Films that contain nickel: calculated density of states near the Fermi level, maximum atomic spin moment, work function and mean nearest-neighbour distance

Here we present density of states near the Fermi level, maximum atomic spin moment, work function and mean nearest-neighbour distance for 6 films that contain nickel, all calculated with PBE in Quantum ESPRESSO 7.5.

| crystal | crystal structure | film | DOS within 0.2 eV of the Fermi level (states/eV per atom) | max. spin moment of an atom (μB) | work function (eV) | mean nearest-neighbour distance (Å) |
|---|---|---|---|---|---|---|
| Co2NiIr(100) | P2_1/m | 5.1 Å | 1.2 | 2.04 | 4.8 | 2.415 |
| FeNi(11-20) | R-3m | 8.8 Å | 1.0 | 2.98 | 4.3 | 2.448 |
| NiPd(11-20) | WC type | 8.1 Å | 1.7 | 0.96 | 4.7 | 2.474 |
| CoNi3PdPt(100) | – | 13 Å, Pd at the surface | 1.4 | 2.03 | 4.9 | 2.519 |
| Ni2Au(100) | C2/m | 6.5 Å | 1.6 | 0.77 | 5.1 | 2.536 |
| Ni3Pt2(100) | – | 8 Å, Pt at the surface | 1.7 | 0.90 | 5.2 | 2.556 |

As a general tendency, the density of states near the Fermi level is lower in crystals whose maximum atomic spin moment is larger. For NiPd(11-20) and Ni2Au(100) the pattern is reversed: NiPd(11-20) leads in maximum atomic spin moment (0.96 μB against 0.77 μB), yet its density of states near the Fermi level is higher (1.7 states/eV per atom against 1.6 states/eV per atom).